## Computed mean nearest-neighbour distance, band gap, formation energy and density for crystals that contain scandium

For 18 crystals that contain scandium, the table gives the mean nearest-neighbour distance, band gap, formation energy and density. These are calculated values, obtained with r2SCAN+rVV10 in VASP 6.6.1.

\begin{tabular}{lrrrr}
\hline
crystal & mean nearest-neighbour distance (Å) & band gap (eV) & formation energy (eV/atom) & density (g/cm³) \\
\hline
Th3Sc (Cu3Au type) & 3.50 & 0.0 & 0.0429 & 10.1 \\
ThSc3 (Cu3Au type) & 3.34 & 0.0 & 0.0156 & 5.8 \\
ScGeBi3Te7 (P3m1) & 3.00 & 1.0 & -0.4560 & 6.9 \\
Sc6Sn3Te11Se (Cm) & 2.91 & 0.5 & -1.0796 & 5.5 \\
Sc2GeTe4 (I-4m2) & 2.90 & 0.4 & -0.9434 & 5.5 \\
ScGe3BiTe6 (R3m) & 2.87 & 0.0 & -0.3712 & 6.3 \\
Sc4GeTe6S (P-3m1) & 2.85 & 0.3 & -1.2360 & 5.2 \\
ScSbTe2S (R3m) & 2.83 & 0.4 & -0.9268 & 5.5 \\
ScAsTe2Se (R3m) & 2.79 & 0.6 & -0.8205 & 5.7 \\
LiScRhSb (F-43m) & 2.77 & 1.0 & -0.9435 & 7.0 \\
ScPbPCl2 (P-6m2) & 2.75 & 1.1 & -0.9002 & 3.4 \\
ScGeSbSe4 (R3m) & 2.69 & 0.3 & -0.8233 & 5.3 \\
Sc2Se3 (R-3m) & 2.65 & 1.5 & -1.9153 & 4.5 \\
ScS (rock salt) & 2.60 & 0.0 & -2.1931 & 3.6 \\
Mg2Sc6N (Fm-3m) & 2.44 & 0.0 & -0.5183 & 2.9 \\
YScAl2N4 (Pmmm) & 2.18 & 1.2 & -1.4973 & 4.6 \\
ScGaO3 (Pnma) & 1.98 & 5.2 & -3.0242 & 5.4 \\
ScB2N3 (Fmm2) & 1.55 & 1.1 & -1.2657 & 3.0 \\
\hline
\end{tabular}

- Crystals with a larger mean nearest-neighbour distance mostly have a higher formation energy as well, though the trend is not strict.
- One exception is Sc4GeTe6S, with a mean nearest-neighbour distance of 2.85 Å and a formation energy of -1.2360 eV/atom, compared with Mg2Sc6N, with a mean nearest-neighbour distance of 2.44 Å and a formation energy of -0.5183 eV/atom. Its mean nearest-neighbour distance is larger, but its formation energy is lower.
- A second exception is Sc6Sn3Te11Se against ScAsTe2Se: Sc6Sn3Te11Se has the larger mean nearest-neighbour distance (2.91 Å against 2.79 Å), yet its formation energy of -1.0796 eV/atom is lower than the -0.8205 eV/atom of ScAsTe2Se.
- The formation energy is highest for Th3Sc, with 0.0429 eV/atom, and lowest for ScGaO3, with -3.0242 eV/atom.